# Table of elastic constant C12, transverse speed of sound and mean nearest-neighbour distance for crystals of four elements

For 7 crystals of four elements, the elastic constant C12, transverse speed of sound and mean nearest-neighbour distance were calculated with HSE06 using the unnamed plane-wave code. The values are given below.

```
crystal,structure,C12 (GPa),transverse speed of sound (km/s),mean nearest-neighbour distance (Å)
HfTa2SiC4,P3m1,149.3,2.68,2.0103
Ca2GaAgSe4,I-42m,36.8,1.34,2.5683
KBaV2O6,Fm-3m,129.2,4.91,2.0760
SrMnSO6,P312,117.2,3.96,1.7754
HfNb3CN3,Pm-3m,172.4,4.20,2.2173
AlGaAu2O4,R-3m,102.5,2.65,1.9931
Sr2ZrPdO6,Fm-3m,83.3,4.06,2.1432
```

The smallest mean nearest-neighbour distance is obtained for SrMnSO6 (1.7754 Å) and the largest mean nearest-neighbour distance for Ca2GaAgSe4 (2.5683 Å). No clear relation between mean nearest-neighbour distance and elastic constant C12 is seen in this table.